Below you will find 8 crystals that contain palladium, together with their density, density of states near the Fermi level and volume per atom. These numbers were calculated using VASP 6.6.1 and optB86b-vdW. Bear in mind that the mean atomic mass needs no calculation of this kind, since it comes straight from the formula.

```
crystal,structure,density (g/cm³),DOS within 0.2 eV of the Fermi level (states/eV per atom),mean atomic mass (u),volume per atom (Å³)
InPd,CsCl type,10.456,0.382,111,17.57
Au5Pd,R32,17.717,0.316,182,17.05
PdPtSiGe,Pmn2_1,10.540,0.265,101,15.84
AgPd3,I4/mmm,11.528,1.408,107,15.38
MnPd,CsCl type,9.077,0.567,81,14.76
Fe2PdPt,P4/mmm,12.655,0.640,103,13.55
MnNiPdPt,Pmmm,12.719,0.942,104,13.55
FeCo2Pd,P2/m,9.624,0.909,70,12.08
```

As a rule, crystals with a larger volume per atom also have a higher mean atomic mass, though there are exceptions. Not every pair follows this. The mean atomic mass of PdPtSiGe (101 u) is lower than that of MnNiPdPt (104 u), even though PdPtSiGe has a larger volume per atom, 15.84 Å³ against 13.55 Å³.